For 15 films with (100) faces, the work function and density of states near the Fermi level were calculated with PBE, using VASP. The results are gathered in the table below. These calculations start from structures that had been relaxed with LDA, not with the method used for the values themselves.

```
crystal           crystal structure                     film  work function (eV)  DOS within 0.2 eV of the Fermi level (states/eV per atom)
V5Se2O8(100)                      –  11 Å, Se at the surface                 4.9                                                       0.44
CaZnBeGe2(100)               P4/nmm                    4.0 Å                 3.9                                                       0.45
SrScSi2(100)                      –   9 Å, Sc at the surface                 3.9                                                       1.10
VO2(100)                   P4_2/mnm                    6.8 Å                 5.4                                                       0.84
TiCoNiSi6(100)                 I4mm                    7.2 Å                 4.7                                                       0.41
LiZrSiP(100)                 P4/nmm                    5.3 Å                 4.1                                                       0.72
Ti3Ir3S2O10(100)                  –   10 Å, S at the surface                 6.2                                                       0.61
Ni2SiGe(100)                   P2_1                    9.1 Å                 4.6                                                       0.35
TaMnGe4(100)                   C2/m                   16.3 Å                 4.6                                                       0.49
TiIrO4(100)                       –   10 Å, O at the surface                 5.8                                                       0.61
BaZrGe2(100)                 Pmn2_1                    5.8 Å                 2.9                                                       0.50
TaW(100)                          –  11 Å, Ta at the surface                 4.1                                                       1.07
ZrHfAs4(100)                 Pmn2_1                    3.6 Å                 4.4                                                       0.24
Au(100)                      I4/mmm                   11.9 Å                 4.9                                                       0.31
HfSi(100)                      Pnma                   17.0 Å                 2.8                                                       0.44
```

No clear connection between the density of states near the Fermi level and the work function can be seen among the crystals listed.